# Point defects in crystals that contain hydrogen: calculated maximum atomic spin moment and gap between filled and empty levels

Calculations with PBE in VASP 6.6.1 were carried out for 11 point defects in crystals that contain hydrogen, and the resulting maximum atomic spin moment and gap between filled and empty levels are collected below.

| crystal | crystal structure | defect | max. spin moment of an atom (μB) | gap between filled and empty levels (eV) |
|---|---|---|---|---|
| CrInH2O4 | Pm | Hg-doped, cell of 32 atoms | 2.7 | 0.000 |
| NiH2SO5 | C2/c | S-on-Ni antisite, cell of 36 atoms | 1.6 | 1.001 |
| Cu2PHO5 | Pnnm | N-doped, cell of 36 atoms | 0.7 | 0.000 |
| CaCdH4O4 | – | H vacancy (site 2 of 2), sheet, cell of 19 atoms | 0.6 | 0.501 |
| LaHO | P4/nmm | 12.5% N | 0.4 | 0.000 |
| CaH2O2 | – | 12.5% F, sheet | 0.4 | 3.805 |
| Li4ZnH3N3 | Imm2 | 8.33% C | 0.3 | 0.029 |
| LiH2N | Fddd | 12.5% Si | 0.2 | 0.949 |
| Y2P3H6F3 | P321 | F vacancy, cell of 41 atoms | 0.2 | 0.672 |
| LiMgH3 | R3c | Mg vacancy, cell of 69 atoms | 0.1 | 0.000 |
| CaH2 | Pnma | F interstitial, cell of 25 atoms | 0.1 | 0.147 |

For the crystals listed, the maximum atomic spin moment shows no clear dependence on the gap between filled and empty levels. A mean gap between filled and empty levels of 1.484 eV is obtained for the 3 crystals that contain calcium, compared with 0.331 eV for the rest.